The net spin moments per atom of crystals that contain vanadium

Using HSE03 in the unnamed plane-wave code, we calculated the net spin moments per atom of 12 crystals that contain vanadium, and the results are collected in the table below. Each structure had first been relaxed with PBEsol, a separate method from that used for the calculations themselves. Unlike the other columns, the mean atomic mass was not calculated but simply read off the chemical formula.

```
crystal            net moment per atom (μB)  mean atomic mass (u)
LiV2O5 (Pmmn)                          0.12                 23.60
VPO4 (Cmmm)                            0.00                 24.32
NbV3O8 (Cm)                            0.33                 31.14
TaV3O8 (Cmmm)                          0.33                 38.48
V3WO8 (Cmmm)                           0.42                 38.72
VSbO4 (Cmmm)                           0.33                 39.45
LaYV2O6 (P-3m1)                        0.40                 42.57
Cs3V2CrF12 (Amm2)                      0.39                 43.37
HfVN2F2 (Pm)                           0.17                 49.24
TaVO4 (Cmc2_1)                         0.00                 49.31
TaVO4 (Cmmm)                           0.33                 49.31
Hf2VO6 (P-3m1)                         0.11                 55.99
```

Although HfVN2F2 and TaVO4 (Cmc2_1) barely differ in mean atomic mass (49.24 u and 49.31 u), their net spin moment per atom is clearly different (0.17 μB and 0.00 μB). In this table, the net spin moment per atom does not rise or fall in any consistent way with the mean atomic mass.